Computed formation energy, band gap, mean nearest-neighbour distance and density of crystals of space group P-4m2

Using GPAW 26.7.0 with r2SCAN, the formation energy, band gap, mean nearest-neighbour distance and density were calculated for 7 crystals of space group P-4m2, and the table below presents them side by side.

| crystal | formation energy (eV/atom) | band gap (eV) | mean nearest-neighbour distance (Å) | density (g/cm³) |
|---|---|---|---|---|
| InTlAs2 | -0.1797 | 0.0 | 2.66 | 6.606 |
| GaInBiAs | -0.1774 | 0.0 | 2.64 | 6.474 |
| SiGe3 | 0.0129 | 0.6 | 2.42 | 4.612 |
| Al2AsP | -0.6888 | 1.6 | 2.40 | 3.055 |
| Zn2SeS | -0.9215 | 2.2 | 2.37 | 4.787 |
| Hf8N5 | -1.4818 | 0.0 | 2.22 | 13.380 |
| Zn3CdO4 | -1.4904 | 0.6 | 2.00 | 6.063 |

The density ranges from 3.055 g/cm³ for Al2AsP up to 13.380 g/cm³ for Hf8N5, so these two crystals mark the lowest and the highest density in the table. Crystals with a larger band gap tend to have a lower density, although this is a tendency rather than a strict rule. A counterexample is provided by Zn2SeS, whose band gap of 2.2 eV is larger than the 0.6 eV of SiGe3, while its density (4.787 g/cm³) is nevertheless higher than the 4.612 g/cm³ of SiGe3.